For this exercise we took 12 crystals that contain hafnium and calculated their mean nearest-neighbour distance and formation energy with MACE-MPA-0+D3(BJ), using MACE 0.3.16. The results are in the table.

| crystal | structure | mean nearest-neighbour distance (Å) | formation energy (eV/atom) |
|---|---|---|---|
| Zr2Hf3S10 | C2/m | 2.537 | −1.68 |
| HfS2 | CdI2 type | 2.536 | −1.70 |
| ZrHf4S10 | C2/m | 2.533 | −1.69 |
| ZrHf2Ti2S10 | C2 | 2.459 | −1.55 |
| Zr2HfO6 | I4/mmm | 2.205 | −3.60 |
| HfTiPb2O6 | Fm-3m | 2.158 | −2.63 |
| SrSc2HfO6 | P4/mmm | 2.129 | −3.08 |
| Sr2HfTiO6 | P4/mbm | 2.121 | −3.51 |
| Sr2HfTiO6 | I4/m | 2.111 | −3.51 |
| Zr3HfO8 | P1 | 2.095 | −3.64 |
| ZrHfTi2O8 | P1 | 1.998 | −3.41 |
| Zr3Hf3Si2O16 | F222 | 1.904 | −3.50 |

The mean nearest-neighbour distance was largest for Zr2Hf3S10 at 2.537 Å and smallest for Zr3Hf3Si2O16 at 1.904 Å. When we sorted the crystals by mean nearest-neighbour distance, the formation energy mostly rose along with it: where the mean nearest-neighbour distance was larger, the formation energy was usually higher too. The trend breaks for Zr2HfO6 and ZrHfTi2O8. Although the mean nearest-neighbour distance of Zr2HfO6 is larger (2.205 Å, compared with 1.998 Å for ZrHfTi2O8), the formation energy of Zr2HfO6 is lower (−3.60 eV/atom, compared with −3.41 eV/atom).